## Minimum direct gaps of crystals that contain carbon

Here you find calculated minimum direct gaps for 7 crystals that contain carbon. The method is PBE0, and the program is Quantum ESPRESSO. The crystal structures were relaxed beforehand with another method, PBEsol. The mean atomic mass does not come from the calculations. You can get it from the formula alone.

<table>
<tr><th>crystal</th><th>structure</th><th>minimum direct gap (eV)</th><th>mean atomic mass (u)</th></tr>
<tr><td>ZrSiC2</td><td>P6_3mc</td><td>2.22</td><td>35.8</td></tr>
<tr><td>TiSiC2</td><td>P-4m2</td><td>2.33</td><td>25.0</td></tr>
<tr><td>HfSiC2</td><td>P6_3mc</td><td>2.51</td><td>57.6</td></tr>
<tr><td>CdCO3</td><td>R-3c</td><td>6.42</td><td>34.5</td></tr>
<tr><td>SiC</td><td>zinc blende</td><td>6.45</td><td>20.0</td></tr>
<tr><td>BaCO3</td><td>R-3c</td><td>6.90</td><td>39.5</td></tr>
<tr><td>SrCO3</td><td>R-3c</td><td>7.55</td><td>29.5</td></tr>
</table>

- The minimum direct gap spans from 2.22 eV for ZrSiC2 to 7.55 eV for SrCO3.
- Mean atomic mass and minimum direct gap seem unrelated in this set of crystals. Neither follows the other in a clear way.
- Of the crystals listed, 3 contain oxygen. Their minimum direct gap averages 6.96 eV, against 3.38 eV for the others.